For 14 crystals of space group I-42m that contain arsenic, we report the lattice parameter a and density as obtained from calculations with PBEsol, run in GPAW. The mean atomic mass is included for reference and comes from the formula, not from the calculations.

| crystal | mean atomic mass (u) | a (Å) | density (g/cm³) |
|---|---|---|---|
| In2CdGeAs4 | 89.3 | 6.0100 | 5.6 |
| B4Sb3As | 60.4 | 5.1054 | 6.0 |
| In4SbAsP2 | 89.7 | 6.0736 | 5.3 |
| Au3AsSe4 | 122.7 | 5.8850 | 8.1 |
| Ga4Sb3As | 89.9 | 6.0085 | 5.5 |
| Ga2CdSiAs4 | 72.5 | 5.7755 | 5.1 |
| Ag3AsSe4 | 89.3 | 5.9098 | 5.9 |
| In4SbAs3 | 100.7 | 6.1846 | 5.7 |
| In2CdSiAs4 | 83.7 | 5.9749 | 5.4 |
| In8As7P | 92.1 | 6.0550 | 5.5 |
| Ga2CdSnAs4 | 83.8 | 5.8746 | 5.5 |
| Al4Sb3As | 68.5 | 6.0360 | 4.1 |
| Ga2CdGeAs4 | 78.0 | 5.8075 | 5.4 |
| Ga3AlAs4 | 67.0 | 5.6890 | 4.8 |

In general, the mean atomic mass follows the lattice parameter a: where the lattice parameter a is larger, the mean atomic mass is usually higher too. One departure from this trend is Al4Sb3As: its lattice parameter a of 6.0360 Å is larger than that of Au3AsSe4 (5.8850 Å), yet its mean atomic mass, 68.5 u, is lower than the 122.7 u of Au3AsSe4. The lattice parameter a follows no single direction through the series B4Sb3As 5.1054 Å, Al4Sb3As 6.0360 Å, Ga4Sb3As 6.0085 Å, in which only one element changes, going down its group. Among the crystals listed, the largest lattice parameter a belongs to In4SbAs3 (6.1846 Å) and the smallest lattice parameter a to B4Sb3As (5.1054 Å). A close match in lattice parameter a does not imply a close match in mean atomic mass, as the comparison of Au3AsSe4 and Ag3AsSe4 shows: their lattice parameters a are 5.8850 Å and 5.9098 Å, their mean atomic masses 122.7 u and 89.3 u.